We calculated lattice parameter a and lattice parameter b for 6 crystals of space group Pmmn that contain nitrogen. The method was rev-vdW-DF2, and the program was VASP 6.6.1.

| crystal | a (Å) | b (Å) |
|---|---|---|
| InPN2 | 2.810 | 5.82 |
| InBN2 | 2.860 | 5.66 |
| AlBN2 | 2.768 | 5.43 |
| GaInN2 | 3.493 | 4.88 |
| BSbN2 | 2.712 | 4.78 |
| ScBN2 | 2.833 | 4.71 |

The lattice parameter b and the lattice parameter a show no clear relation in this table.